**Crystals of space group I-42m that contain sulfur: density and volume per atom**

UPET 0.3.1 calculations at the PET-OMat-S level gave the density and volume per atom of 10 crystals of space group I-42m that contain sulfur shown in the table. The mean atomic mass given in the table is obtained from the formula, not from the calculations.

\begin{tabular}{lrrr}
\hline
crystal & density (g/cm³) & volume per atom (Å³) & mean atomic mass (u) \\
\hline
CdCu2SiS4 & 4.2 & 19.490 & 49.48 \\
CoCu2SiS4 & 4.0 & 17.845 & 42.79 \\
CoCu2SnS4 & 4.5 & 19.755 & 54.12 \\
FeCu2GeS4 & 4.3 & 18.688 & 47.98 \\
In2CdS4 & 4.2 & 26.806 & 67.18 \\
Zr3HfS8 & 4.7 & 21.001 & 59.05 \\
Li2TiCu2S4 & 3.2 & 18.239 & 35.23 \\
GaIn3S4 & 4.4 & 25.314 & 67.80 \\
CoCu2GeS4 & 4.3 & 18.512 & 48.36 \\
In4GeSb2S & 5.1 & 32.884 & 100.94 \\
\hline
\end{tabular}

There is a tendency for the mean atomic mass to be higher in crystals whose density is higher. One exception is CoCu2SnS4. Its density is higher than that of In2CdS4 (4.5 g/cm³ against 4.2 g/cm³), but its mean atomic mass, 54.12 u, is lower than that of In2CdS4, 67.18 u.

Density is mean atomic mass over volume per atom. The atoms of In2CdS4 are heavier than those of CoCu2SnS4, but the volume per atom of In2CdS4 (26.806 Å³ against 19.755 Å³) is larger by a greater factor, so In2CdS4 is less dense. The density increases steadily along CoCu2SiS4 4.0 g/cm³, CoCu2GeS4 4.3 g/cm³, CoCu2SnS4 4.5 g/cm³, in which a single element is replaced by the heavier members of its group. The density is highest for In4GeSb2S (5.1 g/cm³) and lowest for Li2TiCu2S4 (3.2 g/cm³). For the 6 crystals that contain copper, the mean density is 4.1 g/cm³. The rest have a mean of 4.6 g/cm³.